## A table of minimum direct gap and density for crystals of space group I-4

This table brings together 13 crystals of space group I-4 and their minimum direct gap and density. The numbers come from PBE+D3(BJ) calculations run in CP2K.

```
crystal     minimum direct gap (eV)  density (g/cm³)
CdCu2SiSe4                      0.4             5.39
Ag2HgGeS4                       0.5             5.55
GaInAg2S4                       0.6             4.80
GaCu2BSe4                       0.9             5.60
In2CdSe4                        0.9             5.45
ZnAg2GeS4                       0.9             4.69
AlGaIn2N4                       1.0             5.99
SnSiO4                          3.5             3.38
CsSb4F13                        4.6             4.64
BAsO4                           4.6             3.61
CsP4F13                         4.9             2.62
GaPO4                           4.9             3.12
CsAs4F13                        5.3             3.66
```

- The minimum direct gap and the density mostly pull in opposite directions here: a larger minimum direct gap usually comes with a lower density.
- Not every crystal fits, though. AlGaIn2N4 has a larger minimum direct gap than CdCu2SiSe4 (1.0 eV against 0.4 eV), yet a higher density (5.99 g/cm³ against 5.39 g/cm³).
- GaCu2BSe4 and GaInAg2S4 also go against the trend: GaCu2BSe4 has the larger minimum direct gap (0.9 eV against 0.6 eV), yet its density of 5.60 g/cm³ is higher than the 4.80 g/cm³ of GaInAg2S4.
- The series CsP4F13 4.9 eV, CsAs4F13 5.3 eV, CsSb4F13 4.6 eV changes only one element, each time to the next one down the group, but the minimum direct gap goes up at some steps and down at others.

A calculation of this kind cannot tell us whether a crystal can be made, and some of the crystals listed here exist only on paper.